The following table gives ionisation energy and minimum direct gap for 12 films with (0001) faces. These are calculated values, obtained with GPAW at the HSE06@PBE level. The crystal structures were relaxed beforehand with PBE.

```
crystal	crystal structure	film	ionisation energy (eV)	minimum direct gap (eV)
K3P(0001)	P6_3/mmc	10.1 Å	2.536	0.888
Ge15As2N18(0001)	–	8 Å, As at the surface	6.360	2.048
Ge15P2N18(0001)	–	8 Å, P at the surface	6.587	2.087
CaMg2Sb2(0001)	P-3m1	7.6 Å	4.374	2.229
Si(0001)	P6_3/mmc	6.4 Å, H-capped	5.116	2.389
Si3N4(0001)	P6_3/m	7.3 Å	6.677	3.273
Mg3Zn2O5(0001)	–	11 Å, Zn at the surface	7.197	3.799
GeO2(0001)	P3_121	7.7 Å	9.632	4.269
AlGaO3(0001)	R-3	13.4 Å	7.868	5.272
SiO2(0001)	–	7 Å, O at the surface	9.841	5.356
MgGeO3(0001)	R-3	13.9 Å	7.146	5.404
MgSiO3(0001)	R-3	13.7 Å	6.484	5.714
```

The minimum direct gap ranges from 0.888 eV for K3P(0001) to 5.714 eV for MgSiO3(0001). On the whole, crystals with a larger minimum direct gap also have a higher ionisation energy. MgSiO3(0001) and Mg3Zn2O5(0001) are an exception: the minimum direct gap of MgSiO3(0001) is larger (5.714 eV against 3.799 eV), but its ionisation energy of 6.484 eV is lower than that of Mg3Zn2O5(0001) (7.197 eV). For the 6 entries that contain oxygen, the mean minimum direct gap is 4.969 eV. The remaining entries have a mean of 2.152 eV.